### Minimum direct gap and effective electron mass of crystals of space group P2

This table holds calculated minimum direct gap and effective electron mass of 8 crystals of space group P2. Method: PBEsol, program: SIESTA. Structures had been relaxed with r2SCAN before these calculations. The mean atomic mass follows directly from the composition and was not calculated. Whether each of these crystals can be made is beyond what these calculations show. Some are known only on paper.

| crystal | mean atomic mass (u) | minimum direct gap (eV) | electron mass (mₑ) |
|---|---|---|---|
| HfSiGeO6 | 42 | 4.6 | 0.657 |
| YScTaNbO8 | 45 | 3.8 | 2.125 |
| ScTa2AlO8 | 47 | 3.7 | 1.880 |
| LaYNb2O8 | 45 | 3.5 | 1.764 |
| SnSiO4 | 35 | 2.2 | 0.468 |
| SiGePbO6 | 45 | 1.7 | 0.747 |
| Al8As5P3 | 43 | 1.4 | 0.304 |
| Ga8As5P3 | 64 | 1.0 | 0.061 |

A larger minimum direct gap is mostly found in crystals whose effective electron mass is larger. The trend fails for ScTa2AlO8 against HfSiGeO6. Effective electron mass: 1.880 mₑ and 0.657 mₑ. Minimum direct gap: 3.7 eV and 4.6 eV. So ScTa2AlO8 has the larger effective electron mass, yet its minimum direct gap is smaller. HfSiGeO6 has the largest minimum direct gap in the table, 4.6 eV, and Ga8As5P3 the smallest, 1.0 eV.